Using the unnamed code with PBEsol, mean nearest-neighbour distance and maximum atomic spin moment were computed for 10 films that contain iron, and these values make up the table below.

```
crystal         crystal structure                     film  mean nearest-neighbour distance (Å)  max. spin moment of an atom (μB)
Fe3NiPdPt(010)               Amm2                    3.7 Å                                2.433                               3.0
Fe5Ni(010)                   Cmmm                    7.8 Å                                2.402                               2.7
GaFe3(311)             Cu3Au type                    6.5 Å                                2.428                               2.7
Fe2Co(010)                   Fmmm                    7.9 Å                                2.389                               2.7
MnFeB2(100)                Pmn2_1                    7.4 Å                                1.923                               2.5
Fe2B(101)                  I4/mcm                    8.0 Å                                2.062                               2.3
Fe2O3(10-11)                 R-3c                    5.8 Å                                1.805                               2.1
AlFe(110)                       –   8 Å, Al at the surface                                2.475                               2.0
Fe2SnSb3(010)                   –  13 Å, Sn at the surface                                2.508                               1.4
ThFe2Si2(100)              I4/mmm                    4.0 Å                                2.372                               1.0
```

If the crystals are sorted by mean nearest-neighbour distance, the maximum atomic spin moment column does not follow in any clear way.